The volume per atom and lattice parameter c shown here for 10 crystals of space group P31m that contain oxygen come from SevenNet-l3i5 calculations run in SevenNet 0.13.0. Unlike the other columns, the mean atomic mass comes directly from the formula.

| crystal | mean atomic mass (u) | volume per atom (Å³) | c (Å) |
|---|---|---|---|
| K3Nb3B2O12 | 30.48 | 13.9 | 4.050 |
| Mg5ZnO6 | 23.57 | 12.3 | 5.168 |
| MgZn5O6 | 37.27 | 12.4 | 5.285 |
| K6SO5 | 28.89 | 20.7 | 5.299 |
| K3As5O9 | 37.41 | 20.9 | 5.739 |
| Tl3As5O9 | 66.57 | 22.6 | 5.740 |
| MgCd5O6 | 56.86 | 16.2 | 5.740 |
| ZnCd5O6 | 60.29 | 16.2 | 5.740 |
| Rb3As5O9 | 45.59 | 22.0 | 5.962 |
| Cs3As5O9 | 53.96 | 24.3 | 6.188 |

The largest lattice parameter c in the table belongs to Cs3As5O9 (6.188 Å), the smallest to K3Nb3B2O12 (4.050 Å). Crystals with a larger volume per atom mostly have a larger lattice parameter c as well. Against the tendency, K3As5O9 has a larger volume per atom than MgCd5O6 (20.9 Å³ against 16.2 Å³) and still a lattice parameter c that is smaller, 5.739 Å against 5.740 Å. Lattice parameter c rises at each step along K3As5O9 5.739 Å, Rb3As5O9 5.962 Å, Cs3As5O9 6.188 Å, where one element moves down its group.